What follows are the calculated density, volume per atom and formation energy of 8 crystals that contain palladium. The method was PET-OMat-S, and the program was UPET 0.3.1. The mean atomic mass comes from the formula alone, not from the calculations.

| crystal | structure | density (g/cm³) | volume per atom (Å³) | mean atomic mass (u) | formation energy (eV/atom) |
|---|---|---|---|---|---|
| Pd3Sn7 | Im-3m | 8.194 | 23.309 | 115.02 | -0.294 |
| CePdAs | P6_3/mmc | 8.261 | 21.539 | 107.15 | -1.121 |
| Pd2RuMo3Si3 | P3m1 | 7.556 | 16.751 | 76.22 | 0.057 |
| AuPd3 | Cu3Au type | 13.458 | 15.924 | 129.06 | -0.066 |
| Cu7Ag2Pd3 | P-4m2 | 9.877 | 13.727 | 81.65 | -0.059 |
| Ni5PdSn2 | Pmm2 | 9.758 | 13.556 | 79.66 | -0.198 |
| Ni3Pd | P-6m2 | 9.668 | 12.130 | 70.62 | 0.092 |
| Co5Ni4Pd | P3m1 | 9.290 | 11.366 | 63.59 | 0.043 |

There is a clear tendency here. The volume per atom is usually larger when the mean atomic mass is higher. Compare AuPd3 with CePdAs. The mean atomic mass is 129.06 u for AuPd3 and 107.15 u for CePdAs. The volume per atom is 15.924 Å³ for AuPd3 and 21.539 Å³ for CePdAs. So AuPd3 has the higher mean atomic mass but the smaller volume per atom. The volume per atom is largest for Pd3Sn7 (23.309 Å³) and smallest for Co5Ni4Pd (11.366 Å³). Crystals that contain nickel number 3 here. They have a mean volume per atom of 12.351 Å³, while the others have one of 18.250 Å³.